Calculated Young's modulus and maximum zone-centre phonon frequency without LO shift for crystals of space group R-3m

Each row is one of 11 crystals of space group R-3m. The columns give the Young's modulus and maximum zone-centre phonon frequency without LO shift. These are calculated values (MACE-MPA-0, MACE).

```json
[
  {"crystal": "In4C3", "Young's modulus (GPa)": 56, "max. phonon at Γ, no LO shift (cm⁻¹)": 350.30},
  {"crystal": "V5CN4", "Young's modulus (GPa)": 246, "max. phonon at Γ, no LO shift (cm⁻¹)": 538.48},
  {"crystal": "Al4Cu", "Young's modulus (GPa)": 75, "max. phonon at Γ, no LO shift (cm⁻¹)": 277.62},
  {"crystal": "Ti5SnN8", "Young's modulus (GPa)": 208, "max. phonon at Γ, no LO shift (cm⁻¹)": 714.33},
  {"crystal": "NbAlN2", "Young's modulus (GPa)": 384, "max. phonon at Γ, no LO shift (cm⁻¹)": 703.81},
  {"crystal": "Co2Ni2Cu", "Young's modulus (GPa)": 241, "max. phonon at Γ, no LO shift (cm⁻¹)": 270.46},
  {"crystal": "MgCd4O5", "Young's modulus (GPa)": 129, "max. phonon at Γ, no LO shift (cm⁻¹)": 460.96},
  {"crystal": "Ca3Li3CdPb", "Young's modulus (GPa)": 25, "max. phonon at Γ, no LO shift (cm⁻¹)": 263.89},
  {"crystal": "YSc2AlN4", "Young's modulus (GPa)": 297, "max. phonon at Γ, no LO shift (cm⁻¹)": 646.93},
  {"crystal": "NbCrN2", "Young's modulus (GPa)": 225, "max. phonon at Γ, no LO shift (cm⁻¹)": 480.77},
  {"crystal": "Hf5B4C", "Young's modulus (GPa)": 252, "max. phonon at Γ, no LO shift (cm⁻¹)": 504.20}
]
```

Of all crystals in the table, Ti5SnN8 has the highest maximum zone-centre phonon frequency without LO shift (714.33 cm⁻¹). Ca3Li3CdPb has the lowest maximum zone-centre phonon frequency without LO shift (263.89 cm⁻¹). Compare the maximum zone-centre phonon frequency without LO shift and Young's modulus columns. Mostly, where the maximum zone-centre phonon frequency without LO shift is higher, the Young's modulus is higher too. Not all crystals follow it. Ti5SnN8 has a higher maximum zone-centre phonon frequency without LO shift than Hf5B4C, 714.33 cm⁻¹ versus 504.20 cm⁻¹. Its Young's modulus, however, is lower: 208 GPa versus 252 GPa. MgCd4O5 and Co2Ni2Cu are also an exception. MgCd4O5 has the higher maximum zone-centre phonon frequency without LO shift (460.96 cm⁻¹ against 270.46 cm⁻¹). But its Young's modulus is lower: 129 GPa against 241 GPa. For Ti5SnN8 and NbAlN2, the maximum zone-centre phonon frequency without LO shift is close: 714.33 cm⁻¹ versus 703.81 cm⁻¹. The Young's modulus is not close: 208 GPa versus 384 GPa.